Using GPAW with PBEsol, we obtained the volume per atom, c-axis Drude plasma energy and lattice parameter c of 16 crystals of space group I4mm, listed below.

```
crystal,volume per atom (Å³),c-axis Drude plasma energy (eV),c (Å)
AlCoCu,11.60,4.7,8.63
AlNiCu,11.76,6.9,8.29
AlCoAg,13.45,4.6,9.67
TaWMo,16.12,6.5,9.58
MgRhGe3,18.07,3.3,11.32
CdRhGe3,18.19,3.5,11.46
LaFeGe3,18.35,3.9,9.89
SrNiGe3,18.64,4.0,9.93
NaRhGe3,19.09,4.7,10.30
LaRhGe3,19.44,3.9,10.03
SrRhGe3,19.81,4.7,10.09
SrIrGe3,19.94,4.6,10.07
SrPdGe3,20.27,4.1,10.17
BaAuSi2Ge,21.00,2.3,10.19
BaAl2AuGe,21.97,2.4,11.15
BaIn2AuGe,25.16,2.9,11.58
```

As a general tendency, the c-axis Drude plasma energy is lower in crystals whose lattice parameter c is larger. For NaRhGe3 and LaFeGe3 the pattern is reversed: NaRhGe3 leads in lattice parameter c (10.30 Å against 9.89 Å), yet its c-axis Drude plasma energy is higher (4.7 eV against 3.9 eV). CdRhGe3 and BaAuSi2Ge do not follow the tendency either, since CdRhGe3 has the larger lattice parameter c (11.46 Å vs. 10.19 Å) while its c-axis Drude plasma energy is higher than that of BaAuSi2Ge (3.5 eV vs. 2.3 eV).